## Computed substitution energy and distance to the site's neighbours of bismuth-doped crystals

Below are the substitution energy and distance to the site's neighbours of 7 bismuth-doped crystals. These were computed, not measured. We used MACE-MPA-0 as run in MACE 0.3.16.

| crystal | crystal structure | defect | substitution energy (eV) | mean distance to neighbours (Å) |
|---|---|---|---|---|
| SiO2 | C2/c | Bi-doped, cell of 24 atoms | 6.913 | 2.140 |
| Si3GeC2 | I-4m2 | Bi-doped, cell of 30 atoms | 3.973 | 2.301 |
| Mg2InCuS4 | I-42m | Bi-doped, cell of 32 atoms | 2.943 | 2.756 |
| Cu2Sb | P4/nmm | Bi-doped, cell of 24 atoms | 0.356 | 2.854 |
| ZrTiP2Cl2 | – | Bi-doped, sheet, cell of 36 atoms | 1.861 | 2.945 |
| Sb2Te2Se | – | Bi-doped, sheet, cell of 35 atoms | 0.498 | 3.007 |
| ZnTe | wurtzite | Bi-doped, cell of 36 atoms | 1.611 | 3.037 |

We saw a tendency in the table. Where the distance to the site's neighbours was larger, the substitution energy was mostly lower. Bi-doped ZnTe went against this. Its distance to the site's neighbours was larger than that of Bi-doped Cu2Sb (3.037 Å against 2.854 Å). Yet its substitution energy was higher: 1.611 eV against 0.356 eV. The largest distance to the site's neighbours belonged to Bi-doped ZnTe. It came to 3.037 Å. The smallest belonged to Bi-doped SiO2, at 2.140 Å. Neutral defects were used. Each energy counted atoms as exchanged with the pure elements.